Calculated electron affinity, band gap and ionisation energy of films with (100) faces that contain arsenic

In the following table, 6 films with (100) faces that contain arsenic are compared by their electron affinity, band gap and ionisation energy, each value calculated with SCAN in VASP. All calculations start from structures relaxed earlier with PBEsol.

| crystal | crystal structure | film | electron affinity (eV) | band gap (eV) | ionisation energy (eV) |
|---|---|---|---|---|---|
| LiBeAs(100) | P4/nmm | 11.2 Å | 2.80 | 1.53 | 4.33 |
| Ga3Sb2As(100) | I-4m2 | 4.2 Å | 4.07 | 0.84 | 4.91 |
| In3As2P(100) | Imm2 | 8.5 Å | 3.96 | 1.25 | 5.20 |
| Ga3AsP2(100) | I-4m2 | 5.8 Å | 4.97 | 0.42 | 5.39 |
| AlIn4As3P2(100) | C2 | 14.0 Å | 3.49 | 1.11 | 4.61 |
| Al5AsP4(100) | I-4 | 17.4 Å | 4.65 | 0.71 | 5.35 |

The electron affinity spans from 2.80 eV for LiBeAs(100) up to 4.97 eV for Ga3AsP2(100). Where the band gap is larger, the electron affinity is mostly smaller. An exception to the tendency is found in In3As2P(100) and AlIn4As3P2(100), where the band gap is larger for In3As2P(100) (1.25 eV versus 1.11 eV) while the electron affinity of In3As2P(100) is larger (3.96 eV versus 3.49 eV).